Computed Young's modulus and net spin moment per atom for crystals of space group Fm-3m

The Young's modulus and net spin moment per atom in this table rest on calculations with r2SCAN in VASP and cover 12 crystals of space group Fm-3m.

```
crystal	Young's modulus (GPa)	net moment per atom (μB)
Fe3Ni	233	2.336
Sr2FeRuO6	237	0.797
Ni7Cu	252	0.547
Ba2MnTeO6	177	0.500
Ba2MnMoO6	175	0.500
Sr2FeBiO6	197	0.494
Cs2MnF6	21	0.333
Sr2YFeO6	185	0.300
Ba2AlOsO6	258	0.300
Ba2GaOsO6	233	0.300
Ba2InOsO6	218	0.300
Ba2NiWO6	183	0.200
```

Knowing the net spin moment per atom of a crystal here says little about its Young's modulus. Averaged over the 3 crystals that contain manganese, the Young's modulus is 124 GPa. The remaining crystals average 222 GPa. In the series Ba2AlOsO6 258 GPa, Ba2GaOsO6 233 GPa, Ba2InOsO6 218 GPa, one element moves down its group of the periodic table, and the Young's modulus falls at each step. The table places Ba2AlOsO6 at the top in Young's modulus with 258 GPa and Cs2MnF6 at the bottom with 21 GPa.